The table lists the elastic constant C11, Debye temperature and formation energy of 11 crystals that contain antimony, calculated with MACE-MPA-0 in MACE 0.3.16.

```
crystal	structure	C11 (GPa)	elastic Debye temperature (K)	formation energy (eV/atom)
NaSbO3	cubic perovskite	330.3	626.17	-1.6464
Li2NbSbO6	R-3	252.5	640.19	-2.2208
PbSbPO6	P312	244.9	400.33	-1.7320
SnSb2O6	P-31m	202.7	342.47	-1.5650
AlIn2Sb2P	I-4m2	87.3	230.01	-0.1543
SrLi3AuSb2	R3m	84.2	210.45	-0.7187
SrZn2SbAs	P3m1	83.5	209.03	-0.5564
Nb2Cd3Sb4	P-43m	73.6	171.88	0.1557
ZnSiSb2	R3m	71.2	185.41	0.0807
ZnSnSb2	I-42d	54.4	179.45	-0.0603
ScCdSbS	R3m	42.7	147.00	-0.5781
```

A higher Debye temperature is, for the most part, accompanied by a lower formation energy. ZnSiSb2 and ScCdSbS run against this tendency. The Debye temperature of ZnSiSb2 is higher (185.41 K against 147.00 K), yet its formation energy is higher (0.0807 eV/atom against -0.5781 eV/atom). The 4 crystals that contain oxygen have a mean formation energy of -1.7911 eV/atom, compared with -0.2616 eV/atom for the rest.